For each of 10 crystals that contain cobalt, the density of states near the Fermi level, density and volume per atom were calculated with PBEsol, using VASP, and are entered in the table.

| crystal | DOS within 0.2 eV of the Fermi level (states/eV per atom) | density (g/cm³) | volume per atom (Å³) |
|---|---|---|---|
| Cr6CoMo (P-6m2) | 1.673 | 8.22 | 11.79 |
| ZnCo (CsCl type) | 1.454 | 9.07 | 11.37 |
| GaCo4Ru3 (P4/mmm) | 1.353 | 10.78 | 11.72 |
| TiCoRuMo (Pmmm) | 1.234 | 9.36 | 13.48 |
| CoS (rock salt) | 1.162 | 6.23 | 12.13 |
| Co3Cu3Pt2 (P-4m2) | 1.113 | 13.04 | 12.06 |
| Co4N (P-43m) | 1.091 | 8.31 | 9.98 |
| Mn5Co4Pd (P4/mmm) | 0.772 | 8.71 | 11.77 |
| CoCuAgSn (Pmm2) | 0.460 | 9.91 | 14.62 |
| Y2FeCo3B4 (C222) | 0.422 | 6.52 | 11.55 |

The highest density in the table is that of Co3Cu3Pt2 (13.04 g/cm³), the lowest that of CoS (6.23 g/cm³). No clear trend links the volume per atom to the density here. Reminder: density is the average mass of an atom over the volume each atom occupies. In u and Å³ the conversion factor to g/cm³ is 1.6605.